This table contains calculated maximum shift of a host atom and outward shift of the neighbours for 10 point defects in crystals that contain selenium. Method: PBEsol. Code: GPAW.

```
crystal,crystal structure,defect,max. shift of a host atom (Å),mean outward shift of neighbours (Å)
GeSe,R3m,"Se vacancy, cell of 31 atoms",0.835,-0.199
GeSn2Te2Se,P3m1,"Sn-on-Te antisite (next to 6 Sn), cell of 24 atoms",0.134,-0.111
SnPb2Se3,P2/m,"Se vacancy (site 4 of 4), cell of 23 atoms",0.116,-0.071
MnZnSe2,R3m,"Zn vacancy, cell of 27 atoms",0.107,-0.062
SnPbSeS,R3m,"Sn-on-Pb antisite, cell of 28 atoms",0.065,-0.051
PtTeSe,P3m1,"Pt-on-Se antisite, cell of 27 atoms",0.164,-0.025
TiSe2,–,"Ti vacancy, sheet, cell of 35 atoms",0.075,0.015
B6SeC3S2,–,"B-on-C antisite, sheet, cell of 36 atoms",0.090,0.041
Zn2SeS,P3m1,"S-on-Zn antisite (site 5 of 6), cell of 36 atoms",0.173,0.100
GeSn2Se4S2,–,"S vacancy (next to 2 Ge and 1 Sn), sheet, cell of 26 atoms",0.400,0.207
```

The maximum shift of a host atom ranges from 0.065 Å for the Sn-on-Pb antisite in SnPbSeS to 0.835 Å for the Se vacancy in GeSe. No clear relation between maximum shift of a host atom and outward shift of the neighbours appears in this table. Averaged over the 3 crystals that contain germanium, the maximum shift of a host atom is 0.456 Å. The average over the others is 0.113 Å.